Crystals that contain chromium: maximum atomic spin moments

FLEUR MaX-R8.1 calculations at the LDA level were carried out for 17 crystals that contain chromium, and the resulting maximum atomic spin moments are tabulated below. The calculations were performed on structures previously relaxed at the PBE level. The mean atomic mass is not a result of the calculations but follows directly from the formula.

| crystal | max. spin moment of an atom (μB) | mean atomic mass (u) |
|---|---|---|
| TiCr2Ge6 (C222) | 0.440 | 65 |
| CrTe (NiAs type) | 3.188 | 90 |
| Zr2HfCrN4 (R3m) | 1.857 | 59 |
| ZnCr2S4 (spinel) | 2.764 | 43 |
| TiCr3N (R-3m) | 0.000 | 44 |
| Hf2NbCr2MoN6 (Amm2) | 1.944 | 61 |
| CrMoB4 (Immm) | 1.089 | 32 |
| Nb2CrN3 (I4/mmm) | 2.329 | 47 |
| HfCrMoN3 (I4mm) | 1.979 | 61 |
| MnCr2S4 (spinel) | 4.034 | 41 |
| Cr3SnN (Pm-3m) | 0.841 | 58 |
| Cr2CuS4 (spinel) | 2.438 | 42 |
| CrH2 (fluorite) | 0.000 | 18 |
| HfNbCrN3 (I4mm) | 2.002 | 61 |
| ZrCrRu2 (P4/mmm) | 1.879 | 86 |
| CrInO3 (R3c) | 2.612 | 43 |
| CrMoB4 (P6/mmm) | 1.258 | 32 |

The 3 crystals that contain sulfur have a mean maximum atomic spin moment of 3.079 μB, the others one of 1.530 μB. No systematic connection is found between the maximum atomic spin moment and the mean atomic mass of the crystals listed.